For 6 crystals of space group P3m1 that contain germanium, the c-axis Drude plasma energy, c-axis product of resistivity and mean free path, minimum optical phonon frequency and mean nearest-neighbour distance were calculated with r2SCAN using the unnamed plane-wave code, and the values are given below.

```
crystal  c-axis Drude plasma energy (eV)  c-axis product of resistivity and mean free path (×10⁻¹⁶ Ω m²)  min. optical phonon at Γ (cm⁻¹)  mean nearest-neighbour distance (Å)
WMoSiGe                              4.3                                                          13.860                              165                               2.5155
TaWGe                                5.1                                                          11.418                               87                               2.6460
TaNbGe                               4.3                                                          17.982                              132                               2.6187
WMoGe                                3.2                                                          18.368                               25                               2.6882
TiNbGe                               1.8                                                          52.191                              107                               2.7329
TiMoGe                               3.5                                                          21.112                              138                               2.6084
```

The highest minimum optical phonon frequency in the table is found for WMoSiGe (165 cm⁻¹), the lowest for WMoGe (25 cm⁻¹). Crystals with a larger mean nearest-neighbour distance tend to have a lower minimum optical phonon frequency. An exception is found in TiNbGe and TaWGe: the mean nearest-neighbour distance of TiNbGe is larger (2.7329 Å against 2.6460 Å), yet its minimum optical phonon frequency is higher (107 cm⁻¹ against 87 cm⁻¹).